For 10 crystals of space group R3m, the Debye temperature, bulk modulus and elastic constant C11 were calculated with PET-OMat-S, using UPET, and are collected in the following table.

```
crystal	elastic Debye temperature (K)	bulk modulus (GPa)	C11 (GPa)
Zn2NiAuGe2	191.6	92	116.18
AlIn3BiAs3	195.2	44	70.38
MgZn4Te5	197.2	39	66.15
Ga4B3Sb7	279.1	58	100.81
MnGaPtOs	303.1	203	326.29
AlBSb2	315.0	62	102.38
Co2NiRuSi8	423.7	150	204.55
Nb2Co9W	486.2	222	393.41
Al4GaP5	511.6	81	153.05
TiCrCN	678.8	215	373.10
```

The elastic constant C11 and the bulk modulus broadly rise together: the crystals with a higher elastic constant C11 mostly have a higher bulk modulus. This does not hold for Al4GaP5 and Zn2NiAuGe2. The elastic constant C11 of Al4GaP5 is higher (153.05 GPa against 116.18 GPa), but its bulk modulus is lower, at 81 GPa against 92 GPa. The mean bulk modulus is 62 GPa among the 3 crystals that contain aluminium and 140 GPa among the others.

Calculations of this kind do not show whether all of these crystals can be made, and some of them exist only on paper.